**Maximum atomic spin moment and volume per atom of crystals that contain manganese**

Here you find 18 crystals that contain manganese with their maximum atomic spin moment and volume per atom, all calculated with PBEsol using the unnamed plane-wave code.

| crystal | max. spin moment of an atom (μB) | volume per atom (Å³) |
|---|---|---|
| MnW (P4/mmm) | 0.73 | 13.1 |
| Mn3O4 (I4_1/amd) | 3.78 | 11.1 |
| MnIr3Si4 (R3) | 1.58 | 12.8 |
| MnCu2N2 (P-3m1) | 2.29 | 9.4 |
| MnCuAgSiTe4 (I-4) | 4.20 | 27.7 |
| Y2MnFeO6 (P-6m2) | 3.17 | 12.2 |
| Mn3Ga (Pm-3n) | 0.29 | 11.1 |
| Mn2NiS4 (C2/m) | 1.04 | 13.3 |
| MnCu3Se2S2 (Cmm2) | 2.06 | 19.8 |
| BaMnO3 (cubic perovskite) | 2.41 | 11.7 |
| Mn3AlNi4 (Im-3m) | 3.31 | 11.8 |
| Nd2MnO4 (Fmmm) | 3.07 | 12.6 |
| Mn3Fe (Cu3Au type) | 1.05 | 10.3 |
| MgMnCu4Si2S8 (Pm) | 4.06 | 18.0 |
| La2MnGaO6 (R-3) | 3.31 | 11.7 |
| MnBiO3 (R3c) | 3.24 | 12.0 |
| MnAl2O4 (spinel) | 3.80 | 9.8 |
| Mn2Ni3Pt3 (P4mm) | 3.42 | 12.8 |

Of all entries, MnCuAgSiTe4 has the largest volume per atom, at 27.7 Å³, and MnCu2N2 the smallest, at 9.4 Å³. Maximum atomic spin moment does not follow volume per atom here in any way I can make out.